Band gap and density for a set of crystals with the rock-salt structure

The table covers 8 crystals with the rock-salt structure. Each row gives band gap and density as calculated with r2SCAN+rVV10, using VASP.

```
crystal  band gap (eV)  density (g/cm³)
KH                3.83            1.505
MgS               3.44            2.693
RbH               3.24            2.723
CsH               2.54            3.552
VC                0.00            5.887
NbP               0.00            6.297
ZrAs              0.00            6.824
TaC               0.00           14.425
```

- The band gap and the density mostly run against each other. A larger band gap usually comes with a lower density.
- Averaged over the crystals that contain hydrogen, 3 in all, the band gap is 3.20 eV. For the rest it is 0.69 eV.
- With one element going down a group (KH 3.83 eV, RbH 3.24 eV, CsH 2.54 eV), the band gap falls step by step.